Calculated longitudinal speed of sound, shear modulus and Debye temperature for crystals that contain nickel

For each of 19 crystals that contain nickel, the following table gives the longitudinal speed of sound, shear modulus and Debye temperature as calculated with HSE06 in the unnamed code.

| crystal | structure | longitudinal speed of sound (km/s) | shear modulus (GPa) | elastic Debye temperature (K) |
|---|---|---|---|---|
| NiAu2Sn | P4/mmm | 3.4 | 18.26 | 150.23 |
| SrNiF6 | R-3m | 4.4 | 21.37 | 319.36 |
| SrTiNiAs2 | I-4m2 | 4.4 | 29.41 | 279.13 |
| InNiAuSn | P3m1 | 3.7 | 32.49 | 219.94 |
| NiSiGe | P4/mmm | 5.5 | 41.48 | 357.46 |
| InNiSn | I4/mmm | 4.2 | 45.90 | 289.40 |
| Al4Ni3Pt | Cmmm | 5.5 | 50.40 | 363.68 |
| InNi3 | I4/mmm | 5.0 | 53.21 | 339.33 |
| NiCuPdSn | Pmmm | 4.7 | 55.78 | 323.60 |
| InNiCuPd | Pmmm | 4.7 | 58.60 | 332.92 |
| NiPd2Sn | P4/mmm | 4.9 | 66.60 | 335.53 |
| Al3Ni4Ge | Im-3m | 6.3 | 73.55 | 480.24 |
| Ti4NiPt3Ge4 | P-43m | 5.4 | 76.66 | 373.26 |
| CrNi4 | I4/m | 6.3 | 91.40 | 483.53 |
| TiNi3 | Cu3Au type | 6.5 | 100.58 | 518.09 |
| NiIrSi2 | Pmc2_1 | 5.9 | 101.04 | 453.40 |
| Al4CoNi2Ir | Pmmm | 6.4 | 103.52 | 513.80 |
| NiMo3 | Pm-3n | 6.5 | 114.35 | 461.99 |
| NbNi2Rh | P4/mmm | 6.3 | 121.23 | 490.13 |

In most cases, a higher shear modulus goes together with a higher Debye temperature. One deviation concerns NiCuPdSn and NiSiGe, where the shear modulus is higher for NiCuPdSn (55.78 GPa, compared with 41.48 GPa for NiSiGe) but the Debye temperature of NiCuPdSn (323.60 K) is lower than that of NiSiGe (357.46 K). InNiCuPd and Al4Ni3Pt provide a further exception: with 58.60 GPa, the shear modulus of InNiCuPd is higher than the 50.40 GPa of Al4Ni3Pt, while the Debye temperature of InNiCuPd, at 332.92 K, is lower than that of Al4Ni3Pt (363.68 K). Averaged over the 5 entries that contain tin, the shear modulus is 43.81 GPa, whereas the remaining crystals average 74.06 GPa.